**Debye temperature and mean nearest-neighbour distance calculated for crystals of four elements**

For 10 crystals of four elements, the Debye temperature and mean nearest-neighbour distance were obtained from LDA calculations carried out in CP2K 2026.2, and the results are compiled below.

```
crystal,elastic Debye temperature (K),mean nearest-neighbour distance (Å)
Ca6Ge2SO (C2/m),321.6,2.5053
Cs2CdS2O6 (R-3m),284.4,1.8913
Cd2Sn2AsP3 (C2),280.4,2.5141
ZnInCuSe3 (Cm),250.3,2.4120
GaIn3SbAs3 (Amm2),241.1,2.5851
SnPb2TeS2 (C2/m),228.7,2.8986
GaIn3BiAs3 (Amm2),209.4,2.6068
CdSnTeSe (P4mm),183.7,2.8399
Rb2Ca2SbAs (P4mm),182.2,3.1473
YInAg2Se4 (I-4),129.2,2.5987
```

The mean nearest-neighbour distances range from 1.8913 Å for Cs2CdS2O6 to 3.1473 Å for Rb2Ca2SbAs. A broad inverse correlation between mean nearest-neighbour distance and Debye temperature is observed, with a larger mean nearest-neighbour distance mostly going together with a lower Debye temperature. One counterexample is found in SnPb2TeS2, whose mean nearest-neighbour distance is larger than that of YInAg2Se4 (2.8986 Å against 2.5987 Å) while its Debye temperature is higher (228.7 K against 129.2 K). A close match in mean nearest-neighbour distance between GaIn3BiAs3 (2.6068 Å) and YInAg2Se4 (2.5987 Å) is not reflected in the Debye temperature, which amounts to 209.4 K and 129.2 K, respectively.